# Density of states near the Fermi level and work function of films that contain arsenic

This table holds the density of states near the Fermi level and work function of 12 films that contain arsenic. The numbers come from LDA calculations run in SIESTA 5.4.2. We did not relax the structures with the same method. The relaxation was done before, with PBEsol.

| crystal | crystal structure | film | DOS within 0.2 eV of the Fermi level (states/eV per atom) | work function (eV) |
|---|---|---|---|---|
| CuAsS(001) | Pnma | 10.7 Å | 0.428 | 4.953 |
| Pt2BiAs3(001) | – | 11 Å, Bi at the surface | 0.482 | 3.987 |
| BaCoNiAs2(100) | I-4m2 | 5.9 Å | 0.618 | 3.050 |
| ZnGeAsP(11-20) | R3m | 5.9 Å | 0.300 | 5.290 |
| NbMoAs2(11-20) | P-6m2 | 9.5 Å | 0.743 | 4.410 |
| TaSiAs(0001) | – | 9 Å, As at the surface | 0.331 | 4.567 |
| Mn3Sb2As(10-10) | – | 10 Å, As at the surface | 0.758 | 4.799 |
| Pt2As3P(001) | – | 11 Å, P at the surface | 0.424 | 5.132 |
| Co2SbAs(010) | Cm | 16.4 Å | 0.756 | 5.005 |
| BaPd2As2(100) | I4/mmm | 8.9 Å | 0.394 | 3.658 |
| CaPd2As2(100) | I4/mmm | 4.3 Å | 0.398 | 4.184 |
| BaNi2AsP(100) | I4mm | 5.9 Å | 0.644 | 3.246 |

In this table, density of states near the Fermi level and work function show no clear relation. The density of states near the Fermi level is highest for Mn3Sb2As(10-10) (0.758 states/eV per atom) and lowest for ZnGeAsP(11-20) (0.300 states/eV per atom).